**Calculated distance to the site's neighbours and change in volume per atom of point defects in crystals that contain antimony**

Each of the 17 point defects in crystals that contain antimony in the table was calculated with PBE using the unnamed plane-wave code, and the columns give their distance to the site's neighbours and change in volume per atom.

| crystal | crystal structure | defect | mean distance to neighbours (Å) | change in volume (%) |
|---|---|---|---|---|
| In3SbAs2 | Pm | Si-doped, cell of 24 atoms | 2.536 | -1.6 |
| PtSb2 | Pa-3 | Si-doped, cell of 48 atoms | 2.578 | -0.9 |
| PbSbClO2 | Cmcm | In-doped, cell of 30 atoms | 2.346 | -0.9 |
| YbBiSb | Amm2 | Ge-doped, cell of 36 atoms | 3.444 | -0.8 |
| Ga3In2Sb5 | R3m | Mg-doped, cell of 30 atoms | 2.781 | -0.6 |
| Ag6SnSb | Pmm2 | In-doped, cell of 32 atoms | 3.015 | -0.3 |
| GaSb | zinc blende | Al-doped, cell of 54 atoms | 2.696 | 0.0 |
| InFe2Co4Sb | R-3m | Hg-doped, cell of 32 atoms | 2.776 | 0.1 |
| Al2In2Sb3As | Pm | Ga-doped, cell of 32 atoms | 2.655 | 0.1 |
| NaLiNbSbO6 | R3 | Ti-doped, cell of 40 atoms | 1.994 | 0.2 |
| BaCaSb4 | Pm | Bi-doped, cell of 24 atoms | 3.063 | 0.6 |
| Al4Ga4Sb5As3 | Cm | Hg-doped, cell of 32 atoms | 2.730 | 0.8 |
| Al6Sb3AsP2 | Cm | Sn-doped, cell of 48 atoms | 2.641 | 0.8 |
| Ga4B2SbP5 | P3m1 | Hg-doped, cell of 48 atoms | 2.453 | 1.0 |
| Al2Ga4InSb7 | Cm | Ge-doped, cell of 28 atoms | 2.753 | 1.1 |
| In6SbAs5 | Pm | Se-doped, cell of 24 atoms | 2.804 | 1.6 |
| AlGa2In5Sb8 | Amm2 | 20% Sn | 2.908 | 1.8 |

If the crystals are sorted by distance to the site's neighbours, their change in volume per atom shows no clear pattern. Although the distance to the site's neighbours is almost equal for Hg-doped InFe2Co4Sb (2.776 Å) and Se-doped In6SbAs5 (2.804 Å), the change in volume per atom differs markedly, 0.1 % against 1.6 %. Of the crystals listed, Ge-doped YbBiSb has the largest distance to the site's neighbours, 3.444 Å, and Ti-doped NaLiNbSbO6 the smallest, 1.994 Å.